## Computed effective electron mass, transverse speed of sound, elastic constant C11 and elastic constant C13 of selected crystals of space group R3m

This table covers 9 crystals of space group R3m. For each of them it gives the effective electron mass, transverse speed of sound, elastic constant C11 and elastic constant C13. The values come from r2SCAN calculations run in the unnamed code.

| crystal | electron mass (mₑ) | transverse speed of sound (km/s) | C11 (GPa) | C13 (GPa) |
|---|---|---|---|---|
| ZnSiN2 | 0.25 | 4.6 | 353.64 | 91.18 |
| ZnBe3SeS3 | 0.39 | 4.0 | 158.87 | 41.44 |
| MgAlInO4 | 0.33 | 3.9 | 270.57 | 119.93 |
| ZnAlPSe | 0.36 | 3.2 | 140.43 | 41.24 |
| MgInAsSe | 0.08 | 2.3 | 93.19 | 30.51 |
| AlIn3Sb3As | 0.03 | 2.2 | 89.69 | 26.50 |
| Mg2TeSe | 0.22 | 2.1 | 67.44 | 27.50 |
| MnInAsSe | 0.05 | 2.1 | 94.35 | 34.41 |
| Cd3HgTe3S | 0.08 | 1.5 | 68.91 | 25.09 |

The highest transverse speed of sound in the table belongs to ZnSiN2, with 4.6 km/s. The lowest belongs to Cd3HgTe3S, with 1.5 km/s. In most pairs of crystals, the one with the higher elastic constant C11 also has the higher transverse speed of sound. MnInAsSe and AlIn3Sb3As go against this tendency. MnInAsSe has the higher elastic constant C11, 94.35 GPa against 89.69 GPa. Yet its transverse speed of sound is lower, 2.1 km/s against 2.2 km/s. Taken together, the 3 crystals that contain zinc average 3.9 km/s in transverse speed of sound. The remaining crystals average 2.4 km/s.